## The surface energy and work function of films that contain tantalum compared

In the table that follows, each of 6 films that contain tantalum is listed with its surface energy and work function, as calculated in ABINIT 10.8.3 with PBE.

| crystal | crystal structure | film | surface energy (J/m²) | work function (eV) |
|---|---|---|---|---|
| ScTaPd2Sn2(11-20) | R3m | 6.7 Å | 1.59 | 4.295 |
| TaNbP2(11-20) | P-6m2 | 5.0 Å | 2.30 | 4.399 |
| TaP(11-20) | WC type | 8.3 Å | 2.53 | 4.175 |
| TaC(110) | rock salt | 11.1 Å | 3.28 | 4.087 |
| TiTaS2(100) | Imm2 | 4.9 Å | 1.24 | 3.977 |
| TaW2Si6(001) | Fmmm | 20.7 Å | 2.24 | 4.404 |

The surface energy ranges from 1.24 J/m² for TiTaS2(100) up to 3.28 J/m² for TaC(110). If we compare the work function with the surface energy, no clear pattern emerges from these crystals.